Here we look at 11 crystals that contain strontium. Their minimum direct gap, mean nearest-neighbour distance and effective electron mass were calculated with r2SCAN+rVV10, using the unnamed code, and are given in the table.

| crystal | structure | minimum direct gap (eV) | mean nearest-neighbour distance (Å) | electron mass (mₑ) |
|---|---|---|---|---|
| Sr2ZrSnO6 | P4mm | 3.84 | 2.2012 | 0.3 |
| Sr2Ca2BiSbO | I4mm | 1.22 | 2.7715 | 0.2 |
| Sr2ZrHfO6 | P4mm | 4.32 | 2.1939 | 0.6 |
| Sr3CaNb2O9 | P-3m1 | 3.49 | 2.1288 | 0.7 |
| Sr2GeSnF8 | P4mm | 4.08 | 2.2041 | 0.7 |
| Sr2HfGeO6 | Fm-3m | 5.38 | 2.0840 | 0.9 |
| SrPtS2O | Cmcm | 0.75 | 2.3790 | 0.6 |
| SrTiO3 | cubic perovskite | 2.64 | 2.1099 | 0.6 |
| SrSc2HfO6 | Imm2 | 4.45 | 2.0655 | 1.4 |
| Sr2NbBiO6 | Amm2 | 3.74 | 2.0241 | 0.8 |
| SrCaSn2O6 | I-42m | 2.89 | 2.1371 | 0.3 |

The largest mean nearest-neighbour distance we found belongs to Sr2Ca2BiSbO, at 2.7715 Å. The smallest belongs to Sr2NbBiO6, at 2.0241 Å. Crystals with a larger effective electron mass mostly have a smaller mean nearest-neighbour distance. Sr2GeSnF8 and SrCaSn2O6 depart from this pattern. The effective electron mass is larger for Sr2GeSnF8 (0.7 mₑ) than for SrCaSn2O6 (0.3 mₑ), yet the mean nearest-neighbour distance of Sr2GeSnF8, at 2.2041 Å, is larger than the 2.1371 Å found for SrCaSn2O6. The same thing happens with SrPtS2O and Sr2ZrSnO6. Even though SrPtS2O has the larger effective electron mass, at 0.6 mₑ versus 0.3 mₑ, its mean nearest-neighbour distance is larger: 2.3790 Å for SrPtS2O and 2.2012 Å for Sr2ZrSnO6.